Using VASP 6.6.1 at the PBEsol level, we obtain the mean nearest-neighbour distance and surface energy for 9 films with (110) faces that contain nitrogen. The table below summarizes them.

| crystal | crystal structure | film | mean nearest-neighbour distance (Å) | surface energy (J/m²) |
|---|---|---|---|---|
| GdN(110) | rock salt | 10.4 Å | 2.28 | 1.96 |
| Hf3AlN(110) | Cmcm | 9.5 Å | 2.28 | 2.47 |
| InN(110) | rock salt | 4.9 Å | 2.27 | 1.79 |
| YN(110) | rock salt | 6.9 Å | 2.22 | 2.19 |
| Sc2GaInN4(110) | P4/mmm | 6.7 Å | 2.14 | 1.02 |
| Nb2VCN2(110) | I4/mmm | 6.5 Å | 2.06 | 1.51 |
| Ti4CN3(110) | P4/mmm | 8.5 Å | 2.03 | 1.55 |
| CaGeN2(110) | I-42d | 7.7 Å | 1.95 | 1.41 |
| BN(110) | zinc blende | 6.4 Å | 1.51 | 3.19 |

Knowing the surface energy of a crystal in this table tells little about its mean nearest-neighbour distance. The surface energy spans a range from 1.02 J/m² for Sc2GaInN4(110) to 3.19 J/m² for BN(110).